### Crystals of space group Pmma, with calculated formation energy and volume per atom

For 13 crystals of space group Pmma we calculated the formation energy and volume per atom with PBE, using VASP 6.6.1, and collected the results in the table below.

```
crystal	formation energy (eV/atom)	volume per atom (Å³)
ZrPtSi2	-0.68	16.7
CrWO6	-1.77	14.6
HfPtSi2	-0.61	16.4
TiPtSi2	-0.59	15.0
RuWO5	-1.58	11.7
Sr2Cr3Ge2	-0.05	22.9
LaMnAl4	-0.36	18.9
ZnCdSiO4	-1.68	11.5
PrMn2Al2Co	-0.13	17.9
Ca2Co3Ge2	-0.31	18.4
Y2Fe3SiGe	-0.47	17.5
InCu3O2	-0.42	16.2
NbVW2Si4Ge4	-0.21	14.6
```

Across the table, a larger volume per atom tends to go with a higher formation energy. Compare ZrPtSi2 with NbVW2Si4Ge4. Although ZrPtSi2 has the larger volume per atom (16.7 Å³, against 14.6 Å³), its formation energy of -0.68 eV/atom is lower than the -0.21 eV/atom of NbVW2Si4Ge4. On average, the volume per atom is 13.5 Å³ for the 4 crystals that contain oxygen, and 17.6 Å³ for the rest.